# Computed mean nearest-neighbour distance, effective electron mass and effective hole mass of selected crystals that contain indium

For 8 crystals that contain indium, the mean nearest-neighbour distance, effective electron mass and effective hole mass given below were obtained from PBE calculations performed in GPAW.

| crystal | mean nearest-neighbour distance (Å) | electron mass (mₑ) | hole mass (mₑ) |
|---|---|---|---|
| TaInSi2O8 (I-4m2) | 1.7286 | 1.48 | 2.5 |
| ScInN2 (R3m) | 2.1212 | 0.20 | 0.9 |
| ScGaInN3 (P3m1) | 2.2297 | 0.17 | 0.7 |
| Al3InP4 (P3m1) | 2.4064 | 0.39 | 0.4 |
| Al2Ga2InAs5 (Imm2) | 2.5012 | 0.04 | 0.3 |
| InAlN2 (R3m) | 1.9672 | 0.12 | 0.3 |
| AlIn2AsP2 (Imm2) | 2.4652 | 0.07 | 0.2 |
| AlIn2As2P (P3m1) | 2.5345 | 0.03 | 0.1 |

With 2.5345 Å, AlIn2As2P shows the largest mean nearest-neighbour distance of the crystals listed, whereas TaInSi2O8 shows the smallest mean nearest-neighbour distance, 1.7286 Å. In most cases, the effective electron mass is smaller where the mean nearest-neighbour distance is larger. Al3InP4 and InAlN2 depart from this tendency. Al3InP4 has the larger mean nearest-neighbour distance (2.4064 Å against 1.9672 Å), yet its effective electron mass (0.39 mₑ) is larger than that of InAlN2 (0.12 mₑ). The calculations say nothing about whether all of these crystals can be made, and some of them exist only on paper.